Results for crystals of three elements, volume per atom, density of states near the Fermi level and density

For 10 crystals of three elements I computed the volume per atom, density of states near the Fermi level and density with PBEsol in GPAW, and the results are collected in the table below. The mean atomic mass does not depend on the calculations at all, as it is fixed by the formula.

\begin{tabular}{lrrrrr}
\hline
crystal & structure & volume per atom (Å³) & DOS within 0.2 eV of the Fermi level (states/eV per atom) & mean atomic mass (u) & density (g/cm³) \\
\hline
MgZnTe2 & R-3m & 24.240 & 0.275 & 86 & 5.907 \\
Sc3InN & Pm-3m & 17.189 & 0.461 & 53 & 5.095 \\
Pt2SiGe & P2\_1/m & 15.586 & 0.245 & 123 & 13.075 \\
NiPtGe2 & P2\_1/m & 14.698 & 0.351 & 100 & 11.270 \\
NiPdGe & Amm2 & 13.317 & 0.264 & 79 & 9.882 \\
SrTaO3 & cubic perovskite & 13.029 & 0.222 & 63 & 8.069 \\
Ni2WMo & Pmm2 & 12.816 & 0.849 & 99 & 12.865 \\
Mn4Al5Co & P4/mmm & 12.509 & 0.466 & 41 & 5.490 \\
ZrWN2 & R-3m & 10.720 & 0.444 & 76 & 11.737 \\
HfSi2N3 & I4/mmm & 10.447 & 0.445 & 46 & 7.329 \\
\hline
\end{tabular}

Crystals with a higher density tend to have a higher mean atomic mass as well, though the trend is not strict. One pair that goes against the trend is SrTaO3 and MgZnTe2. The density is 8.069 g/cm³ for SrTaO3 and 5.907 g/cm³ for MgZnTe2, while the mean atomic mass is 63 u and 86 u, so the mean atomic mass of SrTaO3 is lower despite its higher density. Compared with SrTaO3, the crystal MgZnTe2 has heavier atoms, yet it is less dense. This comes down to volume: MgZnTe2 has 24.240 Å³ per atom and SrTaO3 has 13.029 Å³, and because density is mean atomic mass divided by volume per atom, the larger volume more than makes up for the heavier atoms. The density spans from 5.095 g/cm³ for Sc3InN up to 13.075 g/cm³ for Pt2SiGe. Taking only the 3 crystals that contain germanium, the average density is 11.409 g/cm³, compared with 8.070 g/cm³ for those that do not.